Debye temperature, band gap and longitudinal speed of sound for a set of crystals of space group P-43m

This section reports Debye temperature, band gap and longitudinal speed of sound of 20 crystals of space group P-43m, computed with PBE in VASP 6.6.1.

```
crystal      elastic Debye temperature (K)  band gap (eV)  longitudinal speed of sound (km/s)
Sn5C3                                  287           0.00                                4.49
GePb4C3                                225           0.00                                3.46
Ge5C3                                  549           0.00                                6.64
GaB3P4                                 779           0.40                                9.05
Ti4Ni3PtSi4                            495           0.42                                6.63
Ga4As3P                                347           0.48                                5.03
CuAg3Br4                               118           0.55                                2.79
Ag4SO                                   55           0.73                                3.10
Al4Sb3P                                319           0.78                                5.10
Li4ZnCd3P4                             382           0.79                                5.09
Ga3InP4                                382           1.05                                5.57
Ti4Co4SbAs3                            463           1.19                                6.19
Li4Zn3CdP4                             448           1.23                                5.67
NbAg3S4                                189           1.67                                3.14
Zn3CdS4                                309           1.68                                4.95
Al3InP4                                443           1.79                                6.66
SiC7                                  1711           2.66                               15.25
ZnBe3Se4                               388           2.75                                5.36
Al3BN4                                1043           3.36                               11.29
Na3LiI4                                 89           3.83                                2.28
```

No clear dependence of the band gap on the longitudinal speed of sound can be read from the table.